Calculated values of mean nearest-neighbour distance and in-plane Young's modulus for 7 sheets that contain arsenic follow. Method: PET-OMat-S, program: UPET.

\begin{tabular}{lrr}
\hline
crystal & mean nearest-neighbour distance (Å) & in-plane Young's modulus (N/m) \\
\hline
BAs & 1.956 & 112.72 \\
AlBAs2 & 2.070 & 66.03 \\
SiPbAs2 & 2.482 & 62.89 \\
GePbAs2 & 2.550 & 55.27 \\
BiAsTeSe2 & 2.833 & 48.83 \\
SnPbAs2 & 2.689 & 46.82 \\
AsTeCl & 2.759 & 38.89 \\
\hline
\end{tabular}

The in-plane Young's modulus ranges from 38.89 N/m for AsTeCl to 112.72 N/m for BAs. As a rule, the entries with higher in-plane Young's moduli show smaller mean nearest-neighbour distances. Compare BiAsTeSe2 with SnPbAs2: in-plane Young's modulus 48.83 N/m and 46.82 N/m, mean nearest-neighbour distance 2.833 Å and 2.689 Å. Here the higher in-plane Young's modulus comes with the larger mean nearest-neighbour distance.